**Electron affinity, ionisation energy and minimum direct gap calculated for films with (001) faces that contain fluorine**

Using GPAW, we computed the electron affinity, ionisation energy and minimum direct gap of 10 films with (001) faces that contain fluorine at the HSE06@PBE level. The results are listed in the table. The crystal structures used in these calculations had been relaxed beforehand with r2SCAN.

| crystal | crystal structure | film | electron affinity (eV) | ionisation energy (eV) | minimum direct gap (eV) |
|---|---|---|---|---|---|
| Cs3HF2(001) | Immm | 19.2 Å | 0.650 | 3.65 | 3.7 |
| RbF(001) | rock salt | 8.6 Å | 0.692 | 7.48 | 6.9 |
| NaF(001) | rock salt | 11.4 Å | 0.833 | 8.63 | 7.8 |
| NaBF4(001) | Cmcm | 13.8 Å | 1.030 | 11.10 | 10.3 |
| MgF2(001) | rutile | 7.5 Å | 1.450 | 9.59 | 8.2 |
| PbF2(001) | Pnma | 15.3 Å | 1.678 | 7.30 | 5.9 |
| NaMgF3(001) | Pnma | 5.4 Å | 1.752 | 9.57 | 7.8 |
| CaZnF4(001) | I4_1/a | 11.0 Å | 2.805 | 10.30 | 7.5 |
| ZnF2(001) | rutile | 4.7 Å | 3.455 | 9.70 | 6.4 |
| NaBiF6(001) | Fm-3m | 8.6 Å | 6.504 | 11.92 | 5.4 |

A larger electron affinity is, for most of the crystals, accompanied by a higher ionisation energy. For NaMgF3(001) and NaBF4(001) the trend is reversed: NaMgF3(001) has the larger electron affinity of the two (1.752 eV against 1.030 eV), while its ionisation energy is lower (9.57 eV against 11.10 eV). Another deviation is found when PbF2(001) is compared with NaF(001). The larger electron affinity belongs to PbF2(001) (1.678 eV, compared with 0.833 eV for NaF(001)), but the ionisation energy of PbF2(001), 7.30 eV, is lower than that of NaF(001), 8.63 eV. The electron affinity ranges from 0.650 eV for Cs3HF2(001) to 6.504 eV for NaBiF6(001).